Crystals of space group R3m: effective electron mass, bulk modulus and minimum direct gap

The table lists the effective electron mass, bulk modulus and minimum direct gap of 8 crystals of space group R3m. All values were calculated with LDA in Quantum ESPRESSO 7.5.

```json
[
  {"crystal": "MgHgS2", "electron mass (mₑ)": 0.1, "bulk modulus (GPa)": 63, "minimum direct gap (eV)": 0.6},
  {"crystal": "Al2SbAs", "electron mass (mₑ)": 0.1, "bulk modulus (GPa)": 64, "minimum direct gap (eV)": 0.5},
  {"crystal": "BeHgS2", "electron mass (mₑ)": 0.1, "bulk modulus (GPa)": 76, "minimum direct gap (eV)": 0.8},
  {"crystal": "Be3CdSe3S", "electron mass (mₑ)": 0.7, "bulk modulus (GPa)": 77, "minimum direct gap (eV)": 2.5},
  {"crystal": "Al4AsP3", "electron mass (mₑ)": 0.3, "bulk modulus (GPa)": 86, "minimum direct gap (eV)": 2.1},
  {"crystal": "BN", "electron mass (mₑ)": 0.5, "bulk modulus (GPa)": 143, "minimum direct gap (eV)": 4.6},
  {"crystal": "BaTiO3", "electron mass (mₑ)": 0.7, "bulk modulus (GPa)": 146, "minimum direct gap (eV)": 2.4},
  {"crystal": "TiSi4C5", "electron mass (mₑ)": 1.1, "bulk modulus (GPa)": 217, "minimum direct gap (eV)": 1.5}
]
```

The bulk modulus and the effective electron mass tend to rise together. There may be exceptions. Compare BN with Be3CdSe3S. BN has a bulk modulus of 143 GPa, Be3CdSe3S one of 77 GPa. Still, BN has a smaller effective electron mass, with 0.5 mₑ against 0.7 mₑ. The highest bulk modulus in the table belongs to TiSi4C5, at 217 GPa. The lowest belongs to MgHgS2, at 63 GPa. Compare BeHgS2 with Be3CdSe3S. The bulk modulus is almost equal, 76 GPa against 77 GPa. The effective electron mass is not, 0.1 mₑ against 0.7 mₑ. The mean bulk modulus is 72 GPa for the 3 crystals that contain sulfur. It is 131 GPa for the others.